Calculations with AM05 in VASP 6.6.1 supplied the mean nearest-neighbour distance and density shown below for 15 crystals of three elements. The column of mean atomic mass is fixed by the formula of each crystal and is not a computed result.

```
crystal,structure,mean nearest-neighbour distance (Å),mean atomic mass (u),density (g/cm³)
B3P2N,Imm2,1.713,18.1,3.2
Si3GeO8,Pmmm,1.787,23.7,4.7
Ga2CdO4,I-4,1.897,45.1,5.2
ScAl3N4,P-43m,1.934,22.7,3.3
Ca2SiO4,I4/mmm,1.938,24.6,3.9
Ga2CO,P3m1,1.966,41.9,5.6
LiTaO3,R-3c,1.984,47.2,7.3
Si2GeC,P-4m2,2.056,35.2,3.9
ZrMoN2,P4/mmm,2.205,53.8,8.3
InAuS2,P3m1,2.453,94.0,6.2
AlInSe2,Pmn2_1,2.496,74.9,5.0
SiGe4Sn3,Fmm2,2.527,84.3,5.2
Y2Te2O,P-6m2,2.704,89.8,5.5
MgAgSb,half-Heusler,2.804,84.6,6.2
In7Au4Sb,P-43m,2.838,142.8,10.0
```

At one end of the range stands In7Au4Sb, with a mean nearest-neighbour distance of 2.838 Å. At the other stands B3P2N, with 1.713 Å. There is a general tendency for the mean nearest-neighbour distance to be larger in crystals with a higher mean atomic mass. One exception is Ga2CdO4: its mean atomic mass of 45.1 u is higher than the 24.6 u of Ca2SiO4, but its mean nearest-neighbour distance, 1.897 Å, is smaller than that of Ca2SiO4, 1.938 Å.